Net spin moment per atom and volume per atom in crystals that contain oxygen

The net spin moment per atom and volume per atom of 9 crystals that contain oxygen were calculated with PBEsol, using VASP 6.6.1, and are collected in the table.

| crystal | structure | net moment per atom (μB) | volume per atom (Å³) |
|---|---|---|---|
| Li2Mn3CuO8 | R3m | 0.57 | 9.53 |
| GeNi2O4 | spinel | 0.57 | 9.84 |
| MgVCrO4 | Imma | 0.14 | 10.25 |
| TiRuO4 | Cmmm | 0.17 | 10.45 |
| Zr2HfVO8 | Amm2 | 0.08 | 10.57 |
| Zn3CuO4 | Imm2 | 0.12 | 11.22 |
| YScTi2O6 | P2_1/c | 0.20 | 11.51 |
| Ti2NbVO8 | Cm | 0.17 | 12.17 |
| Ta2NbVO8 | C222 | 0.29 | 12.68 |

Within the present data, the volume per atom gives no clear indication of the net spin moment per atom.